This table holds calculated values of the maximum atomic spin moment, volume per atom and density for 10 crystals of space group I4_1/amd. All calculations used r2SCAN and were run in the unnamed code.

| crystal | max. spin moment of an atom (μB) | volume per atom (Å³) | density (g/cm³) |
|---|---|---|---|
| PaCl4 | 0.93 | 27.047 | 4.6 |
| TiAg | 1.28 | 17.237 | 7.5 |
| NdAgO2 | 2.90 | 15.725 | 7.5 |
| NaNdO2 | 2.92 | 15.078 | 5.5 |
| DyAgO2 | 4.87 | 14.356 | 8.7 |
| NaGdO2 | 6.86 | 14.163 | 6.2 |
| Cu4O3 | 0.63 | 11.842 | 6.1 |
| Co3Ni2Pt | 2.04 | 11.573 | 11.7 |
| VO2 | 0.90 | 10.767 | 4.3 |
| MnB | 2.33 | 8.391 | 6.5 |

Of all entries, PaCl4 has the largest volume per atom (27.047 Å³), while MnB has the smallest (8.391 Å³). The maximum atomic spin moment does not follow the volume per atom in any clear way in this set.